# Calculated band gap, effective hole mass and effective electron mass of crystals of four elements

Values of band gap, effective hole mass and effective electron mass for 8 crystals of four elements are given below. They were calculated with the unnamed code at the HSE06 level. Structures were taken from an earlier relaxation with PBEsol. The mean atomic mass needs no calculation. It is fixed by the formula.

| crystal | structure | mean atomic mass (u) | band gap (eV) | hole mass (mₑ) | electron mass (mₑ) |
|---|---|---|---|---|---|
| Mg2CdHg3O6 | C2/m | 72 | 2.921 | 1.57 | 0.45 |
| GdY3Ga4O12 | Pm | 45 | 5.769 | 1.15 | 0.44 |
| GdY3Sc4O12 | Pm | 40 | 6.315 | 0.96 | 1.86 |
| GdLu4Y3O12 | Pm | 66 | 6.146 | 0.88 | 0.45 |
| Tl2HgSiTe4 | I-42m | 143 | 0.668 | 0.37 | 0.16 |
| TiMnRhGe | F-43m | 70 | 1.052 | 0.36 | 3.57 |
| Cd2Si2Sb3P | C2 | 85 | 1.122 | 0.15 | 0.12 |
| Cd2Sn2Sb3P | C2 | 107 | 0.343 | 0.06 | 0.03 |

TiMnRhGe and Cd2Sn2Sb3P mark the two ends of the effective electron mass range. The value is 3.57 mₑ for TiMnRhGe and 0.03 mₑ for Cd2Sn2Sb3P. Crystals with a larger effective electron mass mostly have a lower mean atomic mass. TiMnRhGe and GdY3Ga4O12 go against this tendency. TiMnRhGe has the larger effective electron mass of the two (3.57 mₑ against 0.44 mₑ). Yet its mean atomic mass is higher: 70 u against 45 u. The 3 crystals that contain cadmium have a mean effective electron mass of 0.20 mₑ. The others have a mean of 1.30 mₑ. Whether every crystal here can be made is not shown by these calculations. Some are known only on paper.